# Point defects in crystals that contain oxygen compared by maximum gap near the Fermi level and maximum atomic spin moment

We start from 14 point defects in crystals that contain oxygen. For each of them the table gives the maximum gap near the Fermi level and maximum atomic spin moment, calculated at the PBE level with VASP 6.6.1. Before the calculations, all structures were relaxed with a different method, r2SCAN.

| crystal | crystal structure | defect | max. gap near the Fermi level (eV) | max. spin moment of an atom (μB) |
|---|---|---|---|---|
| CsPH2O4 | P2_1 | 25% Sn | 3.49 | 0.17 |
| ScInSi2O7 | C2 | In interstitial, cell of 34 atoms | 1.47 | 0.17 |
| ScTaSi2O8 | I-4m2 | Sb-doped, cell of 36 atoms | 2.61 | 0.19 |
| KNa2AsO4 | I-42m | Si-doped, cell of 32 atoms | 3.56 | 0.20 |
| Si3GeO8 | C2 | Sb-doped, cell of 48 atoms | 2.30 | 0.22 |
| Lu3GaO6 | R-3 | Ga vacancy (site 2 of 2), cell of 39 atoms | 3.83 | 0.22 |
| YAlO3 | R32 | Sn-doped, cell of 40 atoms | 2.17 | 0.31 |
| LaYNb2O8 | C2 | Nb vacancy (site 2 of 2), cell of 23 atoms | 2.49 | 0.34 |
| GeO2 | P4_2/mnm | Ge vacancy, cell of 47 atoms | 1.80 | 0.41 |
| AlGaO3 | R3c | Al vacancy, cell of 39 atoms | 3.60 | 0.43 |
| La5YO9 | Cm | La vacancy (site 1 of 5), cell of 44 atoms | 3.84 | 0.46 |
| Ta2O5 | C2/m | 5% N | 1.98 | 0.50 |
| GaBO3 | R-3c | B vacancy, cell of 39 atoms | 3.10 | 0.71 |
| Al2CoO4 | spinel | Co vacancy, cell of 55 atoms | 0.90 | 2.67 |

The maximum gap near the Fermi level is largest for the La vacancy in La5YO9, at 3.84 eV, and smallest for the Co vacancy in Al2CoO4, at 0.90 eV. Sorting the crystals by maximum gap near the Fermi level does not bring any order into the maximum atomic spin moment. Split the table into the 3 crystals that contain gallium and the rest. The mean maximum gap near the Fermi level is 3.51 eV in the first group and 2.42 eV in the second.